### Table of maximum atomic spin moments for crystals of space group P-4m2

The table holds calculated maximum atomic spin moments. It covers 12 crystals of space group P-4m2. The calculations used WC in FLEUR MaX-R8.1. The crystal structures were relaxed beforehand with a different method, PBE. Unlike the other columns, the mean atomic mass follows from the formula.

| crystal | max. spin moment of an atom (μB) | mean atomic mass (u) |
|---|---|---|
| HfVO4 | 0.95 | 49 |
| MnFe3CoPt3 | 3.55 | 108 |
| FeCo2NiPt4 | 2.94 | 127 |
| MnCoPd3Pt3 | 3.85 | 127 |
| Mn3IrN | 2.50 | 74 |
| V3C2F | 0.54 | 33 |
| Mn3IrP | 2.75 | 78 |
| Cr3Ga2Fe3C2 | 1.33 | 49 |
| FeCo3Pt4 | 2.87 | 127 |
| Ga2Fe3Mo3C2 | 1.74 | 62 |
| FeNi3Pt4 | 3.04 | 127 |
| MnCoNi3Pt3 | 3.65 | 109 |

There is a positive tendency. Where the mean atomic mass is higher, the maximum atomic spin moment is mostly larger too. Not every pair fits. For FeCo3Pt4 the mean atomic mass is 127 u and the maximum atomic spin moment is 2.87 μB. For MnFe3CoPt3 they are 108 u and 3.55 μB. The maximum atomic spin moment of FeCo3Pt4 is smaller, although its mean atomic mass is higher. The maximum atomic spin moment is largest for MnCoPd3Pt3, 3.85 μB, and smallest for V3C2F, 0.54 μB. Split the table. The 3 crystals that contain carbon average 1.20 μB in maximum atomic spin moment. The others average 2.90 μB. The calculations describe each crystal but not its preparation. Some of these crystals are purely theoretical.